Take 14 crystals with the cubic perovskite structure. Their lattice parameter a and maximum zone-centre phonon frequency without LO shift, as listed below, were obtained from PBEsol calculations in Quantum ESPRESSO 7.5.

<table>
<tr><th>crystal</th><th>a (Å)</th><th>max. phonon at Γ, no LO shift (cm⁻¹)</th></tr>
<tr><td>VPbSe3</td><td>4.85</td><td>239</td></tr>
<tr><td>CsHgF3</td><td>4.56</td><td>351</td></tr>
<tr><td>CsCdF3</td><td>4.47</td><td>375</td></tr>
<tr><td>RbCaF3</td><td>4.43</td><td>402</td></tr>
<tr><td>CsHfF3</td><td>4.38</td><td>363</td></tr>
<tr><td>BaZrO3</td><td>4.18</td><td>499</td></tr>
<tr><td>SrHfO3</td><td>4.11</td><td>597</td></tr>
<tr><td>MgHfO3</td><td>4.03</td><td>663</td></tr>
<tr><td>CaWO3</td><td>3.93</td><td>717</td></tr>
<tr><td>CaMoO3</td><td>3.91</td><td>697</td></tr>
<tr><td>LiPbF3</td><td>3.85</td><td>461</td></tr>
<tr><td>CaTiO3</td><td>3.84</td><td>587</td></tr>
<tr><td>BaSiO3</td><td>3.79</td><td>508</td></tr>
<tr><td>CaCuH3</td><td>3.56</td><td>1213</td></tr>
</table>

- Put the maximum zone-centre phonon frequency without LO shift next to the lattice parameter a. Where the maximum zone-centre phonon frequency without LO shift is higher, the lattice parameter a is mostly smaller.
- SrHfO3 and LiPbF3 break the pattern. The maximum zone-centre phonon frequency without LO shift of SrHfO3 is higher: 597 cm⁻¹ against 461 cm⁻¹. But its lattice parameter a is larger: 4.11 Å against 3.85 Å.
- Take the 5 crystals that contain calcium as one group. Their maximum zone-centre phonon frequency without LO shift averages 723 cm⁻¹. Everything else averages 451 cm⁻¹.